Calculated values of minimum direct gaps follow for 13 crystals that contain magnesium. Method: PBEsol+U. Program: VASP. Geometries come from an earlier relaxation with PBEsol. Mean atomic mass is taken from the formula rather than calculated.

| crystal | mean atomic mass (u) | minimum direct gap (eV) |
|---|---|---|
| MgTiO3 (Imma) | 24.0 | 2.53 |
| Mg4ZnO5 (I4/mmm) | 24.3 | 3.67 |
| MgCdC2O6 (R-3) | 25.7 | 4.62 |
| Mg3Zn2O5 (R-3m) | 28.4 | 3.31 |
| Mg4CdO5 (I4/mmm) | 29.0 | 2.80 |
| Mg3Zn2CdO6 (Cm) | 34.3 | 1.66 |
| MgZn3O4 (P3m1) | 35.6 | 1.70 |
| CaMg2Hg3O6 (C2/m) | 65.5 | 2.33 |
| Mg2ZnHg3O6 (C2/m) | 67.6 | 1.94 |
| Mg2CdHg3O6 (C2/m) | 71.6 | 1.58 |
| BaMg2Hg3O6 (C2/m) | 73.6 | 2.11 |
| Mg2Zn2Te3S (Cm) | 74.3 | 1.22 |
| MgZnHgTe3 (Imm2) | 112.2 | 0.73 |

On the whole, the minimum direct gap is smaller where the mean atomic mass is higher. Not every pair follows the tendency. BaMg2Hg3O6 has a higher mean atomic mass than Mg3Zn2CdO6 (73.6 u and 34.3 u), but its minimum direct gap is larger (2.11 eV and 1.66 eV). The smallest minimum direct gap is that of MgZnHgTe3, 0.73 eV. The largest is that of MgCdC2O6, 4.62 eV.